I calculated the net spin moment per atom, density of states near the Fermi level and degree of spin polarisation near the Fermi level of 6 crystals of two elements with AM05 in SIESTA 5.4.2, and the results are in the table below. The relaxation of the structures was done separately, with PBEsol, before these calculations.

```
crystal         net moment per atom (μB)  DOS within 0.2 eV of the Fermi level (states/eV per atom)  degree of spin polarisation (%)
Al3Co (R-3m)                       0.093                                                       0.53                               16
MnSi (P2_13)                       0.435                                                       0.75                               26
MnN (wurtzite)                     0.597                                                       0.81                               41
CoNi8 (I4/mmm)                     0.742                                                       1.39                               76
CoCu (R-3m)                        0.784                                                       1.02                               65
Fe4Ni (C2/m)                       2.065                                                       1.10                               22
```

On the whole, the density of states near the Fermi level tends to be higher where the net spin moment per atom is larger. This does not hold for CoCu and CoNi8. Although CoCu has a larger net spin moment per atom, 0.784 μB against 0.742 μB, its density of states near the Fermi level of 1.02 states/eV per atom is lower than the 1.39 states/eV per atom of CoNi8. Fe4Ni has the largest net spin moment per atom in the table, 2.065 μB, and Al3Co the smallest, 0.093 μB.